Results for films with (001) faces: mean nearest-neighbour distance and surface energy

Calculations with PET-MAD-S 1.6 in UPET yield the mean nearest-neighbour distance and surface energy of the 9 films with (001) faces in the table.

| crystal | crystal structure | film | mean nearest-neighbour distance (Å) | surface energy (J/m²) |
|---|---|---|---|---|
| In(001) | fcc | 16.4 Å | 3.3163 | 0.38 |
| LaBi(001) | rock salt | 6.7 Å | 3.2792 | 0.48 |
| LaSi(001) | Pnma | 12.0 Å | 2.7874 | 1.24 |
| TaW2(001) | Fmmm | 13.5 Å | 2.7274 | 3.50 |
| TaGe2(001) | Fddd | 8.9 Å | 2.6130 | 1.65 |
| ZrC(001) | rock salt | 18.7 Å | 2.3222 | 1.80 |
| HfC(001) | rock salt | 11.5 Å | 2.2649 | 1.82 |
| Ta2NbC3(001) | Immm | 9.5 Å | 2.1655 | 3.60 |
| VO2(001) | rutile | 4.1 Å | 1.8031 | 1.53 |

The surface energy of Ta2NbC3(001), 3.60 J/m², is the highest in the table, and that of In(001), 0.38 J/m², is the lowest. Crystals with a larger mean nearest-neighbour distance tend to have a lower surface energy. An exception is TaW2(001): its mean nearest-neighbour distance is larger than that of VO2(001) (2.7274 Å against 1.8031 Å), yet its surface energy is higher (3.50 J/m² against 1.53 J/m²). For the 3 crystals that contain tantalum, the surface energy averages 2.92 J/m². The remaining crystals average 1.21 J/m².